### Calculated outward shift of the neighbours, maximum shift of a host atom and gap between filled and empty levels of oxygen vacancies in crystals that contain oxygen

For 10 oxygen vacancies in crystals that contain oxygen, we calculated the outward shift of the neighbours, maximum shift of a host atom and gap between filled and empty levels with r2SCAN, using VASP, and the results are collected in the table below.

```
crystal    crystal structure                                               defect  mean outward shift of neighbours (Å)  max. shift of a host atom (Å)  gap between filled and empty levels (eV)
ScAl2GaO6                 R3            O vacancy (site 1 of 2), cell of 39 atoms                                  -0.1                          0.231                                       2.4
PbSb2O6                P-31m                          O vacancy, cell of 26 atoms                                  -0.1                          0.279                                       1.8
Al2CO                  P-6m2                          O vacancy, cell of 31 atoms                                   0.0                          0.060                                       1.8
LaP3O9                C222_1            O vacancy (site 1 of 5), cell of 25 atoms                                  -0.3                          0.573                                       5.2
Al4GeO8                 C2/m  O vacancy (next to 2 Al and 1 Ge), cell of 25 atoms                                   0.0                          0.266                                       3.1
MgZnO2                    Cm            O vacancy (site 1 of 6), cell of 35 atoms                                   0.0                          0.312                                       2.1
Al2O3                   C2/m            O vacancy (site 1 of 3), cell of 29 atoms                                  -0.1                          0.141                                       4.2
Li2SiO3               Cmc2_1            O vacancy (2-fold site), cell of 35 atoms                                  -0.2                          0.271                                       5.3
MgCr2O4             I4_1/amd                          O vacancy, cell of 27 atoms                                   0.0                          0.056                                       1.8
Ta3NbO10                  Pm           O vacancy (site 8 of 10), cell of 27 atoms                                   0.8                          1.154                                       0.8
```

- The gap between filled and empty levels ranges from 0.8 eV for the O vacancy in Ta3NbO10 up to 5.3 eV for the O vacancy in Li2SiO3.
- As a rule, though not without exceptions, a larger outward shift of the neighbours goes along with a smaller gap between filled and empty levels in this set.
- The trend does not hold for the O vacancy in Al4GeO8 and the O vacancy in PbSb2O6. Although the outward shift of the neighbours of the O vacancy in Al4GeO8, 0.0 Å, is larger than that of the O vacancy in PbSb2O6, -0.1 Å, its gap between filled and empty levels is larger, at 3.1 eV against 1.8 eV.